## Point defects in crystals that contain iridium and their density of states near the Fermi level and outward shift of the neighbours

The density of states near the Fermi level and outward shift of the neighbours in this table came from r2SCAN+rVV10 calculations run in the unnamed code, one for each of the 6 point defects in crystals that contain iridium.

```
crystal        crystal structure                                              defect  DOS within 0.4 eV of the Fermi level (states/eV per atom)  mean outward shift of neighbours (Å)
LaIr3B2                   P6/mmm                        La vacancy, cell of 35 atoms                                                       0.35                                 −0.04
Ti2Al2NiCu2Ir              P-4m2   Ni-on-Cu antisite (site 2 of 2), cell of 32 atoms                                                       0.55                                 −0.01
YIr2Si2                   I4/mmm                         Y vacancy, cell of 24 atoms                                                       0.31                                  0.00
Al4CoIr2                    R-3m  Ir-on-Al antisite (13-fold site), cell of 28 atoms                                                       0.54                                  0.01
VIr3                  Cu3Au type                  Ir-on-V antisite, cell of 32 atoms                                                       0.66                                  0.02
Cu6RhIr                    P-6m2   Ir-on-Cu antisite (site 1 of 2), cell of 24 atoms                                                       0.81                                  0.02
```

As a tendency rather than a strict rule, the crystals with the larger outward shifts of the neighbours also had the higher densities of states near the Fermi level. One exception was the Y vacancy in YIr2Si2 against the La vacancy in LaIr3B2. The Y vacancy in YIr2Si2 had the larger outward shift of the neighbours (0.00 Å against −0.04 Å), yet its density of states near the Fermi level was lower, 0.31 states/eV per atom against 0.35 states/eV per atom.